Calculated transverse speed of sound and volume per atom of crystals that contain oxygen

For 13 crystals that contain oxygen, the table gives the transverse speed of sound and volume per atom obtained from MACE-MPA-0+D3(BJ) calculations in MACE.

```
crystal         structure  transverse speed of sound (km/s)  volume per atom (Å³)
ScAl2Ga2In3O12         R3                              3.76                  10.7
InPO4            I4_1/amd                              3.46                  11.2
Ca2TiPtO6            C2/m                              3.67                  11.3
GaSiO3              P-31m                              3.95                  11.6
Te3SeO12              P-1                              3.86                  11.6
ScAlBi2O6              R3                              2.75                  12.5
Ce2SnO6             P-3m1                              3.05                  12.6
Lu3NbO7              Cmmm                              3.28                  12.8
Sr3Si6N2O12           P-3                              3.31                  12.9
Zn2GePb2O8           C2/m                              2.08                  13.4
ScInCu2O4            P2/m                              2.57                  13.4
La2ZnO4            I4/mmm                              2.92                  13.7
ZnSO4               F-43m                              2.06                  20.4
```

Taken over the whole table, a smaller volume per atom is mostly found together with a higher transverse speed of sound. The tendency does not hold for Sr3Si6N2O12 and ScAlBi2O6. Of the two, Sr3Si6N2O12 has the higher transverse speed of sound (3.31 km/s against 2.75 km/s), while its volume per atom is larger: 12.9 Å³ against 12.5 Å³. Averaged over the 3 crystals that contain zinc, the volume per atom comes to 15.8 Å³. For the others the mean is 12.1 Å³.